**Worked example on films that contain arsenic: band gap and ionisation energy**

The table below listed the band gap and ionisation energy of 12 films that contain arsenic, all calculated with PBE in GPAW.

| crystal | crystal structure | film | band gap (eV) | ionisation energy (eV) |
|---|---|---|---|---|
| ScAlAs2(11-20) | R-3m | 7.6 Å | 0.152 | 4.28 |
| AlB2AsP2(11-20) | P3m1 | 3.5 Å | 1.523 | 5.64 |
| Al4As3P(010) | Cm | 6.0 Å | 0.345 | 5.40 |
| GaIn2As3(100) | Imm2 | 8.5 Å | 0.878 | 4.92 |
| Ga5Sb2As3(010) | Cm | 6.3 Å | 0.258 | 4.85 |
| InAs(110) | zinc blende | 19.7 Å | 0.272 | 4.82 |
| GaAlAs2(100) | P-4m2 | 10.2 Å | 0.808 | 5.12 |
| Sr3Ca6BiAs2P3(110) | – | 9 Å, As at the surface | 0.185 | 3.41 |
| ZnAs(001) | Pbca | 7.6 Å | 0.849 | 4.74 |
| CaCd2As2(11-20) | P-3m1 | 6.7 Å | 0.196 | 4.40 |
| ScAsO4(110) | I4_1/amd | 9.7 Å | 3.211 | 7.86 |
| LiMgAs(110) | half-Heusler | 11.0 Å | 1.390 | 4.58 |

In this set, the band gap ranged from 0.152 eV for ScAlAs2(11-20) to 3.211 eV for ScAsO4(110). On the whole, the ionisation energy was higher where the band gap was larger.

This did not hold for LiMgAs(110) and Al4As3P(010). Although the band gap was larger for LiMgAs(110) (1.390 eV) than for Al4As3P(010) (0.345 eV), the ionisation energy of LiMgAs(110) (4.58 eV) was lower than that of Al4As3P(010) (5.40 eV). The comparison of ZnAs(001) and Ga5Sb2As3(010) gave a further exception. For ZnAs(001) the band gap came out larger, at 0.849 eV against 0.258 eV, and the ionisation energy came out lower, at 4.74 eV against 4.85 eV.